**Comparing Fermi velocities across crystals of the CsCl type**

We use Elk 10.4.9 with WC to calculate the Fermi velocities of 14 crystals of the CsCl type. The table shows the results. The crystal structures come from an earlier relaxation with PBEsol. We do not calculate the mean atomic mass. We take it from the formula of each crystal.

```
crystal  mean atomic mass (u)  mean Fermi velocity (×10⁵ m/s)
TiFe                     51.9                            4.79
YZn                      77.1                            2.91
ScRu                     73.0                            5.35
CoPt                    127.0                            2.33
NbRu                     97.0                            3.31
YCd                     100.7                            3.06
MnCo                     56.9                            3.17
CuPd                     85.0                            3.71
LaCd                    125.7                            3.35
LaIn                    126.9                            3.30
YHg                     144.7                            3.32
ZnAg                     86.6                           14.65
TiCo                     53.4                            3.26
TiTa                    114.4                            3.82
```

The Fermi velocity does not follow the mean atomic mass in any clear way here.